Table of electron affinity, ionisation energy and minimum direct gap for films with (10-10) faces

Using GPAW 26.7.0 with r2SCAN, electron affinity, ionisation energy and minimum direct gap were computed for 12 films with (10-10) faces, and these values make up the table below. Before these calculations, all structures were relaxed with a different method, PBEsol.

| crystal | crystal structure | film | electron affinity (eV) | ionisation energy (eV) | minimum direct gap (eV) |
|---|---|---|---|---|---|
| Li2HfF6(10-10) | P-31m | 12.9 Å | 0.9 | 9.3 | 8.36 |
| SiC(10-10) | P6_3mc | 10.7 Å, H-capped | 2.2 | 5.2 | 2.99 |
| AlN(10-10) | wurtzite | 16.2 Å | 2.6 | 5.9 | 3.42 |
| Sr2MgH5I(10-10) | – | 9 Å, I at the surface | 2.9 | 5.5 | 2.59 |
| ZnTe(10-10) | – | 7 Å, Te at the surface | 3.1 | 5.4 | 2.25 |
| ZnS(10-10) | wurtzite | 13.1 Å | 3.4 | 6.2 | 2.84 |
| Zn2TeSe(10-10) | – | 7 Å, Se at the surface | 3.5 | 5.9 | 2.41 |
| AlGaCu2O4(10-10) | P-3m1 | 5.0 Å | 3.7 | 5.0 | 2.06 |
| GaN(10-10) | wurtzite | 11.0 Å | 3.8 | 6.0 | 2.13 |
| Cd3TeSe2(10-10) | – | 11 Å, Te at the surface | 4.2 | 5.3 | 1.11 |
| CdSe(10-10) | – | 11 Å, Se at the surface | 4.4 | 5.9 | 1.56 |
| BP(10-10) | wurtzite | 11.0 Å | 4.4 | 5.1 | 1.70 |

If the rows are compared pairwise, the one with the larger electron affinity usually has the smaller minimum direct gap. Compare BP(10-10) with Cd3TeSe2(10-10). With 4.4 eV against 4.2 eV, BP(10-10) has the larger electron affinity, and still its minimum direct gap is larger: 1.70 eV against 1.11 eV. The 3 crystals that contain selenium have a mean electron affinity of 4.0 eV. The others average 3.0 eV.